Each of the 12 crystals that contain fluorine in the table was calculated with rev-vdW-DF2 in VASP, and the columns give the resulting effective electron mass, band gap and formation energy.

```
crystal             electron mass (mₑ)  band gap (eV)  formation energy (eV/atom)
BeGeF4 (Pnma)                     1.03            5.3                      -2.741
ZnCd2F6 (Immm)                    0.37            2.9                      -2.258
Li2MgCdF6 (P4/mmm)                0.58            2.3                      -2.669
CaSnI2F2 (P4mm)                   0.42            2.1                      -2.314
GeF2 (Pnma)                       1.00            4.1                      -2.170
MoTeN3F3 (Cm)                     0.26            0.8                      -0.835
BaGeI2F2 (R-3m)                   0.52            1.6                      -1.734
SrBeF4 (Pmmn)                     0.57            7.2                      -3.717
ScInH2F2 (R3m)                    0.32            0.8                      -1.558
KScH2F2 (R3m)                     6.87            3.4                      -1.986
Li2MgZnF6 (P4/mmm)                0.61            3.5                      -2.827
ZnPb2F6 (Immm)                    0.63            3.9                      -2.366
```

Of all entries, KScH2F2 has the largest effective electron mass, 6.87 mₑ, and MoTeN3F3 the smallest, 0.26 mₑ. Where the effective electron mass is larger, the band gap is usually larger too. Against this tendency, KScH2F2 combines a larger effective electron mass than SrBeF4 (6.87 mₑ against 0.57 mₑ) with a band gap that is smaller (3.4 eV against 7.2 eV).